### Calculated surface energy and ionisation energy of films with (100) faces that contain arsenic

For this numerical experiment the surface energy and ionisation energy of 9 films with (100) faces that contain arsenic were calculated with LDA, using GPAW 26.7.0, and the results are collected in the following table.

| crystal | crystal structure | film | surface energy (J/m²) | ionisation energy (eV) |
|---|---|---|---|---|
| Al2InSb2As(100) | I-4m2 | 4.3 Å | 0.58 | 5.0 |
| B3SbAs2(100) | Imm2 | 6.9 Å | 1.63 | 5.3 |
| Al3As2P(100) | I-4m2 | 7.9 Å | 0.95 | 5.6 |
| AlIn2SbAs2(100) | Imm2 | 8.5 Å | 0.63 | 5.0 |
| Ga3Sb2As(100) | I-4m2 | 8.4 Å | 0.67 | 4.8 |
| Al2InAs3(100) | I-4m2 | 6.1 Å | 0.86 | 5.3 |
| Ga2InAs3(100) | Imm2 | 8.1 Å | 0.71 | 5.1 |
| Al3AsP2(100) | Imm2 | 3.9 Å | 0.84 | 6.1 |
| K2NiAs2(100) | Cmcm | 6.4 Å | 0.31 | 2.0 |

Within the table, Al3AsP2(100) has the highest ionisation energy, at 6.1 eV, while K2NiAs2(100) has the lowest, at 2.0 eV. On the whole, the surface energy is higher where the ionisation energy is higher, even if not every pair of crystals follows this pattern. An exception to the trend appears when Al3AsP2(100) is compared with B3SbAs2(100). The ionisation energy of Al3AsP2(100), 6.1 eV, is higher than that of B3SbAs2(100), 5.3 eV, and still its surface energy is lower, 0.84 J/m² against 1.63 J/m². For the 5 crystals that contain aluminium, the mean ionisation energy is 5.4 eV, and for all other crystals in the table it is 4.3 eV.